**Calculated mean nearest-neighbour distance and minimum optical phonon frequency of crystals of four elements**

Table below has 16 crystals of four elements. Columns: mean nearest-neighbour distance and minimum optical phonon frequency. All values calculated with r2SCAN in the unnamed code.

```
crystal      structure  mean nearest-neighbour distance (Å)  min. optical phonon at Γ (cm⁻¹)
TaNbGa2O8           P2                               1.9214                              128
ZnIn2SiO6       P4/mmm                               1.9408                             -270
BaHfAl2O6          R32                               1.9934                             -240
La2MnCoO6          R-3                               2.0241                             -127
NbVCN             P3m1                               2.1149                              204
MgNb2Pb3O9       P-3m1                               2.1292                             -105
Ba2HfTiO6         Pmm2                               2.1396                             -238
BaZr2SnO6         Pmm2                               2.1539                               28
TaNb2VC4         I-4m2                               2.1823                              163
Ba2TiTaO6        Fm-3m                               2.1885                              128
MnCu2SiS4       Pmn2_1                               2.2107                               61
AlIn5As3P3        P3m1                               2.5443                               33
AlIn4Sb3As2        R3m                               2.6785                               28
CdHgTeSe           R3m                               2.7066                               23
Ba2HfTiSe6       Fm-3m                               2.7566                             -104
BaSrPCl         P4/mmm                               3.1512                               44
```

Minimum optical phonon frequency runs from -270 cm⁻¹ for ZnIn2SiO6 up to 204 cm⁻¹ for NbVCN. Mean nearest-neighbour distance and minimum optical phonon frequency do not follow each other here in any clear way. Average minimum optical phonon frequency: -194 cm⁻¹ over the 3 crystals that contain hafnium, 26 cm⁻¹ over all others. NbVCN and MgNb2Pb3O9 barely differ in mean nearest-neighbour distance (2.1149 Å, 2.1292 Å). In minimum optical phonon frequency they are well apart (204 cm⁻¹, -105 cm⁻¹).

In the phonon table, a negative frequency stands for an imaginary one. Such a mode means the structure is unstable as given.